Computed layer spacing and density of states near the Fermi level for sheets that contain tellurium

Calculations with rev-vdW-DF2 in VASP provided the layer spacing and density of states near the Fermi level of 17 sheets that contain tellurium, which are listed in the table below.

| crystal | form | layer spacing (Å) | DOS within 0.2 eV of the Fermi level (states/eV per atom) |
|---|---|---|---|
| CoTe2 | 2 layers | 5.58 | 0.58 |
| Cu2TeS | 3 layers | 5.63 | 0.69 |
| CrTeSe | 2 layers | 6.20 | 0.55 |
| PdPtTeS | 2 layers | 6.26 | 0.55 |
| Ni2P2Te3S3 | 2 layers | 6.36 | 0.41 |
| HfTiTe2Se2 | 2 layers | 6.44 | 0.32 |
| MnFeTe2 | 4 layers | 6.47 | 0.53 |
| HfTaTe2S2 | 3 layers | 6.50 | 0.51 |
| TiTe2 | 3 layers | 6.60 | 0.50 |
| MnNiTe2 | 3 layers | 6.89 | 0.49 |
| MoTe2 | 2 layers | 7.06 | 0.27 |
| HfTeSe | turned 180°, Se over Te | 7.13 | 0.22 |
| PtTe | parallel, Te over Te | 7.53 | 0.54 |
| CdSnTeSe | 3 layers | 8.12 | 0.14 |
| ZnSiTe3 | 3 layers | 9.32 | 0.47 |
| GaSbTeSe2 | 2 layers | 9.52 | 0.17 |
| Ti2PTe2 | 3 layers | 9.58 | 0.47 |

With 9.58 Å, the layer spacing of Ti2PTe2 is the largest in the table. That of CoTe2, 5.58 Å, is the smallest. A crystal with a larger layer spacing usually has a lower density of states near the Fermi level, with some exceptions. One counterexample is PtTe, whose layer spacing of 7.53 Å is larger than that of Ni2P2Te3S3 (6.36 Å). Its density of states near the Fermi level of 0.54 states/eV per atom is nevertheless higher than the 0.41 states/eV per atom found for Ni2P2Te3S3. Although the layer spacing of GaSbTeSe2 (9.52 Å) is close to that of Ti2PTe2 (9.58 Å), their density of states near the Fermi level differs clearly: 0.17 states/eV per atom against 0.47 states/eV per atom.